### Computed Debye temperature, maximum zone-centre phonon frequency without LO shift, mean nearest-neighbour distance and estimated Vickers hardness for a set of elemental crystals

The following table collects Debye temperature, maximum zone-centre phonon frequency without LO shift, mean nearest-neighbour distance and estimated Vickers hardness for 8 elemental crystals. These are calculated values, obtained with PET-MAD-S 1.6 using UPET 0.3.1.

| crystal | elastic Debye temperature (K) | max. phonon at Γ, no LO shift (cm⁻¹) | mean nearest-neighbour distance (Å) | estimated Vickers hardness (GPa) |
|---|---|---|---|---|
| C (diamond) | 2141.64 | 1263.9 | 1.54 | 73.64 |
| Si (Ia-3) | 627.22 | 453.4 | 2.32 | 9.72 |
| Si (diamond) | 596.53 | 510.6 | 2.36 | 8.46 |
| Si (P6_3/mmc) | 594.40 | 508.6 | 2.36 | 8.38 |
| Ge (R-3) | 324.06 | 261.9 | 2.47 | 6.41 |
| Ge (Ia-3) | 321.30 | 247.9 | 2.43 | 6.26 |
| Ge (diamond) | 304.17 | 285.6 | 2.46 | 5.42 |
| Sn (diamond) | 187.40 | 179.4 | 2.85 | 2.88 |

The estimated Vickers hardness ranges from 2.88 GPa for Sn to 73.64 GPa for C. Ordered by estimated Vickers hardness or by Debye temperature, the crystals stand in precisely the same sequence.